Fermi velocity and volume per atom of crystals that contain germanium

For 6 crystals that contain germanium, the Fermi velocity and volume per atom were calculated with LDA using VASP 6.6.1, and the results are given below. Unlike the other columns, the mean atomic mass was obtained from the formula alone.

| crystal | structure | mean atomic mass (u) | mean Fermi velocity (×10⁵ m/s) | volume per atom (Å³) |
|---|---|---|---|---|
| GeSn | R-3m | 95.7 | 5.355 | 28.2 |
| GeTe | NiAs type | 100.1 | 6.304 | 25.8 |
| SiGe2Pb | P2 | 95.1 | 9.489 | 20.5 |
| HfTiGe2 | Amm2 | 92.9 | 3.855 | 16.4 |
| HfZn2Ge | P4/mmm | 95.5 | 7.557 | 15.4 |
| GeH | P4_2/mmc | 36.8 | 11.406 | 11.4 |

At 28.2 Å³, GeSn showed the largest volume per atom of the table. GeH showed the smallest volume per atom, at 11.4 Å³. Crystals with a higher mean atomic mass mostly had a larger volume per atom as well. GeTe was an exception when compared with GeSn. Its mean atomic mass was higher, 100.1 u against 95.7 u, and yet its volume per atom was smaller, 25.8 Å³ against 28.2 Å³. Although GeSn and SiGe2Pb were nearly matched in mean atomic mass (95.7 u against 95.1 u), the volume per atom came out at 28.2 Å³ for GeSn and 20.5 Å³ for SiGe2Pb.